The elastic constant C11, minimum optical phonon frequency, mean nearest-neighbour distance and formation energy given here for 15 crystals of three elements come from SevenNet-l3i5 calculations in SevenNet 0.13.0.

```
crystal,C11 (GPa),min. optical phonon at Γ (cm⁻¹),mean nearest-neighbour distance (Å),formation energy (eV/atom)
Hf3NbS8 (I-42m),89.3,17.79,2.48,-1.164
ScAuF4 (R-3m),85.3,53.48,2.19,-2.649
MnNi3N (P4/mmm),269.1,-286.37,2.02,-0.053
ZrCr3N4 (R-3m),408.4,-166.31,2.11,-0.721
NiPtSi (half-Heusler),211.5,158.89,2.40,-0.628
InNiSb2 (P-4m2),77.2,30.13,2.58,0.099
PdPtGe (P-62m),198.9,50.42,2.54,-0.497
Co5Si3Ge2 (P4/mmm),211.0,-47.59,2.42,-0.327
HfCrN2 (P-3m1),266.9,100.19,2.17,-0.778
NiAuSn4 (P4/mmm),82.0,24.11,2.78,-0.137
ZrZnP (P-62m),158.9,61.52,2.61,-0.654
In2PF (P4/nmm),72.0,11.06,2.57,-0.862
KCuF2 (P4/mmm),62.0,-204.85,2.50,-1.691
Ba2CuTe3 (P-6),33.3,24.77,2.80,-0.935
Lu2BiN (P4/nmm),66.7,39.01,2.45,-1.301
```

The mean nearest-neighbour distance mostly falls as the elastic constant C11 rises, being smaller in crystals whose elastic constant C11 is higher. ZrZnP and Lu2BiN run against the tendency. ZrZnP has the higher elastic constant C11, 158.9 GPa against 66.7 GPa, yet the larger mean nearest-neighbour distance, 2.61 Å against 2.45 Å. ZrCr3N4 has the highest elastic constant C11 in the table (408.4 GPa), Ba2CuTe3 the lowest elastic constant C11 (33.3 GPa). The elastic constant C11 averages 252.8 GPa among the 4 crystals that contain nitrogen and 116.5 GPa among the others. Negative entries in the phonon table denote imaginary frequencies. Their presence shows that the structure is not stable in this form.